**Calculated ionisation energy, band gap and electron affinity of films that contain fluorine**

We look at the ionisation energy, band gap and electron affinity of 13 films that contain fluorine. The numbers are calculated, not measured. The method is HSEsol, and the program is VASP 6.6.1. Structure relaxation was done separately, with PBEsol.

| crystal | crystal structure | film | ionisation energy (eV) | band gap (eV) | electron affinity (eV) |
|---|---|---|---|---|---|
| Sr2Zn2SbAsF2(100) | – | 8 Å, Sb at the surface | 3.63 | 1.086 | 2.5 |
| SrZnAsF(100) | – | 8 Å, As at the surface | 4.06 | 1.728 | 2.3 |
| MgZnNF(11-20) | P-6m2 | 7.0 Å | 5.40 | 2.502 | 2.9 |
| Ca2SF2(11-20) | – | 10 Å, Ca at the surface | 5.24 | 4.001 | 1.2 |
| SnF2(001) | P2_12_12_1 | 8.2 Å | 6.49 | 4.593 | 1.9 |
| NaAgH2F4(010) | C2/m | 8.8 Å | 7.22 | 4.669 | 2.5 |
| Ca2HF3(010) | – | 7 Å, H at the surface | 6.60 | 5.664 | 0.9 |
| PbF2(001) | P2_12_12_1 | 8.0 Å | 7.43 | 5.715 | 1.7 |
| SrCdF4(11-20) | R-3m | 7.9 Å | 8.18 | 6.042 | 2.1 |
| Ca2BrF3(010) | – | 7 Å, Br at the surface | 8.43 | 6.471 | 2.0 |
| Ca2ClF3(010) | – | 7 Å, Cl at the surface | 9.10 | 7.471 | 1.6 |
| SrF2(111) | fluorite | 13.3 Å | 9.38 | 8.318 | 1.1 |
| CaF2(010) | – | 7 Å, F at the surface | 9.50 | 8.434 | 1.1 |

A larger band gap usually means a higher ionisation energy in this table. The link is a tendency, not an exact one. Ca2SF2(11-20) and MgZnNF(11-20) do not fit the tendency. Ca2SF2(11-20) has a larger band gap (4.001 eV, against 2.502 eV for MgZnNF(11-20)). Its ionisation energy is lower all the same (5.24 eV, against 5.40 eV).